We calculated the minimum direct gap and effective electron mass of 8 crystals that contain lead with PBEsol in SIESTA, and the results are listed below. The crystal structures had been relaxed beforehand with PBE.

```
crystal             minimum direct gap (eV)  electron mass (mₑ)
Fe2SnPbO6 (R3)                         0.55                0.94
HfTiPb2O6 (P4mm)                       2.13                0.82
ZrSnPb2O6 (Pmm2)                       1.94                0.46
CaZrHfPbO6 (F-43m)                     3.00                0.37
HfSnPb2O6 (R3m)                        2.87                0.35
SrAl4PbTe8 (P422)                      1.70                0.27
Cs2Pb2I3Cl3 (Pmm2)                     1.82                0.25
CaAl4PbTe8 (P422)                      1.62                0.25
```

If we split the table, the 5 crystals that contain oxygen come to a mean effective electron mass of 0.59 mₑ, against 0.26 mₑ for all others. Sorting by minimum direct gap leaves the effective electron mass scattered without a clear pattern.

Calculations of this kind do not tell us whether all of these crystals can actually be made. Some of them exist only on paper.